# Calculated change in volume per atom and maximum gap near the Fermi level of zinc-doped crystals

This table contains calculated change in volume per atom and maximum gap near the Fermi level for 12 zinc-doped crystals. Method: PBE. Code: GPAW.

\begin{tabular}{lrrrr}
\hline
crystal & crystal structure & defect & change in volume (\%) & max. gap near the Fermi level (eV) \\
\hline
Na2LiAlH6 & Fm-3m & Zn-doped, cell of 40 atoms & 2.6 & 1.72 \\
NaLi2AgS2 & P-4m2 & Zn-doped, cell of 24 atoms & 1.5 & 0.38 \\
Ga2CS & P3m1 & Zn-doped, +2\% biaxial strain in the (0001) plane, cell of 36 atoms & 0.2 & 0.80 \\
Al4C3 & C2/m & Zn-doped, +1.2\% biaxial strain in the (11-20) plane, cell of 28 atoms & 0.0 & 0.98 \\
Al4As3P & P-43m & Zn-doped, cell of 32 atoms & -0.1 & 1.32 \\
Al2In2AsP3 & R3m & Zn-doped, cell of 32 atoms & -0.2 & 1.08 \\
GaAlAs2 & Pmn2\_1 & Zn-doped, cell of 32 atoms & -0.3 & 0.93 \\
Al2Ga3As5 & Imm2 & Zn-doped, cell of 30 atoms & -0.3 & 0.74 \\
AlGa2As3 & Cm & Zn-doped, cell of 24 atoms & -0.3 & 0.50 \\
Al3Ga2SbAs4 & R3m & Zn-doped, cell of 30 atoms & -0.4 & 0.43 \\
Al2CdTe4 & I-4 & Zn-doped, cell of 35 atoms & -0.6 & 1.61 \\
Li2CdGeSe4 & I-42m & Zn-doped, cell of 40 atoms & -1.2 & 1.30 \\
\hline
\end{tabular}

The change in volume per atom does not follow the maximum gap near the Fermi level in any consistent way here. Mean maximum gap near the Fermi level: 0.68 eV for the 5 crystals that contain gallium, 1.20 eV for the rest. Of the crystals listed, Zn-doped Na2LiAlH6 has the largest maximum gap near the Fermi level (1.72 eV) and Zn-doped NaLi2AgS2 the smallest (0.38 eV).